The table lists the outward shift of the neighbours, defect formation energy and maximum shift of a host atom of 10 indium vacancies, calculated with PET-OMat-S+D3(BJ) in UPET.

| crystal | crystal structure | defect | mean outward shift of neighbours (Å) | defect formation energy (eV) | max. shift of a host atom (Å) |
|---|---|---|---|---|---|
| Al3InO6 | R3 | In vacancy, cell of 39 atoms | 0.073 | 7.718 | 0.2 |
| GaInN2 | P3m1 | In vacancy, −1% biaxial strain in the (0001) plane, cell of 35 atoms | 0.040 | 6.201 | 0.2 |
| Al2GaInN4 | P-42m | In vacancy, cell of 63 atoms | 0.007 | 6.017 | 0.1 |
| Al2Ga3In3N8 | Cm | In vacancy (site 3 of 3), cell of 31 atoms | 0.078 | 5.800 | 0.1 |
| In2AsP | R3m | In vacancy (next to 1 As and 3 P), cell of 27 atoms | -0.334 | 3.770 | 0.5 |
| GaInAsP | P3m1 | In vacancy, cell of 35 atoms | -0.347 | 3.611 | 0.4 |
| AlGaInP3 | C2 | In vacancy (site 2 of 2), cell of 35 atoms | 0.181 | 3.137 | 0.8 |
| In5As2P2N | R3m | In vacancy (site 2 of 5), cell of 29 atoms | 0.477 | 3.025 | 0.8 |
| Al3In2As5 | R3m | In vacancy (site 2 of 2), cell of 29 atoms | -0.438 | 2.845 | 0.5 |
| InS | R3m | In vacancy (site 2 of 2), cell of 27 atoms | -0.535 | 1.192 | 1.3 |

Crystals with a higher defect formation energy mostly have a smaller maximum shift of a host atom. The tendency does not hold for the In vacancy in Al3InO6 and the In vacancy in Al2GaInN4. Although the In vacancy in Al3InO6 has a higher defect formation energy (7.718 eV against 6.017 eV), its maximum shift of a host atom is larger than that of the In vacancy in Al2GaInN4 (0.2 Å against 0.1 Å). The lowest defect formation energy belongs to the In vacancy in InS (1.192 eV), the highest defect formation energy to the In vacancy in Al3InO6 (7.718 eV).

All defects here carry no charge, and their energies assume that atoms are exchanged with the pure elements.